# A table of work function, surface energy and mean nearest-neighbour distance for films with (110) faces

The table lists the work function, surface energy and mean nearest-neighbour distance of 16 films with (110) faces, which I calculated with LDA in VASP.

```
crystal        crystal structure    film  work function (eV)  surface energy (J/m²)  mean nearest-neighbour distance (Å)
TiAu4(110)                  I4/m   9.1 Å               5.326                   1.67                                2.733
AlIr(110)              CsCl type   8.4 Å               5.305                   2.24                                2.531
Fe2CoNi(110)              P4/mmm   6.8 Å               5.133                   3.17                                2.388
MnCo2Si(110)             Heusler   7.8 Å               5.112                   2.54                                2.327
RuGe(110)              CsCl type  12.7 Å               5.070                   1.65                                2.540
Al2CuRu(110)              P4/mmm  10.7 Å               5.006                   1.92                                2.519
AlNi(110)              CsCl type  10.0 Å               4.963                   1.88                                2.418
NbAs(110)                 I4_1md   7.3 Å               4.305                   2.30                                2.520
MgAg(110)              CsCl type   6.9 Å               4.209                   1.03                                2.759
TaMo4(110)                  I4/m   9.9 Å               4.195                   3.55                                2.601
Li2AgSn(110)             Heusler   4.5 Å               3.643                   0.64                                2.761
TiN(110)               rock salt  10.3 Å               3.499                   3.25                                2.030
Li(110)                      fcc   6.1 Å               3.146                   0.59                                2.937
CeTe(110)              CsCl type  10.6 Å               3.099                   0.77                                3.199
HfTi2N2O(110)               I4mm   8.6 Å               2.659                   1.51                                2.068
Na3Pb2(110)                 C2/m  10.1 Å               2.520                   0.22                                3.164
```

Of all entries, TaMo4(110) shows the highest surface energy, at 3.55 J/m², while the lowest surface energy belongs to Na3Pb2(110), at 0.22 J/m². The mean nearest-neighbour distance and the surface energy tend to run against each other: a larger mean nearest-neighbour distance mostly comes with a lower surface energy. One exception is TaMo4(110): its mean nearest-neighbour distance is larger than that of HfTi2N2O(110) (2.601 Å against 2.068 Å), yet its surface energy is higher (3.55 J/m² against 1.51 J/m²). The mean nearest-neighbour distance hardly separates TiN(110) (2.030 Å) from HfTi2N2O(110) (2.068 Å), but the surface energy does, at 3.25 J/m² and 1.51 J/m².